What follows are calculated band gaps for 10 crystals that contain germanium. I did the calculations in CP2K at the PBE level. All structures had been relaxed with PBEsol first, and I used them as they were. The mean atomic mass I list is simply worked out from the formula of each crystal.

| crystal | structure | band gap (eV) | mean atomic mass (u) |
|---|---|---|---|
| SiGe | Iba2 | 0.000 | 50 |
| NiIrRuGe | P4mm | 0.000 | 106 |
| WSiGe | Pmmn | 0.000 | 95 |
| SiGeSn | Ima2 | 0.000 | 73 |
| Zr2GeO6 | Immm | 0.819 | 39 |
| GeNi2O4 | spinel | 1.003 | 36 |
| ZnGeN2 | P2_1/c | 1.718 | 42 |
| CaTi2GeO6 | Fm-3m | 1.968 | 30 |
| Ge2SiN4 | Imma | 2.384 | 33 |
| Si4GeSnO12 | C2 | 3.811 | 28 |

As far as I can see, band gap tends to drop as mean atomic mass rises in this set. One case that goes against this is ZnGeN2 and Zr2GeO6: ZnGeN2 has the higher mean atomic mass of the two (42 u against 39 u), yet its band gap of 1.718 eV is larger than the 0.819 eV of Zr2GeO6.